The table holds transverse speed of sound and mean nearest-neighbour distance for 9 crystals of space group P31m. The values come from MACE-MPA-0 calculations run in MACE. Mean atomic mass comes from the formula alone, not from the calculations.

```
crystal        mean atomic mass (u)  transverse speed of sound (km/s)  mean nearest-neighbour distance (Å)
Zn5BeO6                          36                               3.1                               1.8610
Sc3Al3Ga5BN12                    31                               3.5                               1.8838
AlGa5N6                          38                               4.3                               1.9383
Mg2Zn3CdS6                       46                               2.6                               2.3937
MgZn3Cd2S6                       53                               2.4                               2.4021
Si9Ge2Sn                         43                               3.8                               2.4056
Al3GaIn2P6                       47                               3.3                               2.4101
In6As5N                          90                               2.1                               2.4767
AlGa3In2Sb6                     100                               2.1                               2.7067
```

The tendency is clear but not strict: a higher mean atomic mass usually means a lower transverse speed of sound. AlGa5N6 and Sc3Al3Ga5BN12 do not fit. The mean atomic mass is higher for AlGa5N6 (38 u against 31 u), while the transverse speed of sound of AlGa5N6 is higher (4.3 km/s against 3.5 km/s). The mean transverse speed of sound is 2.5 km/s among the 3 crystals that contain indium and 3.3 km/s among the rest.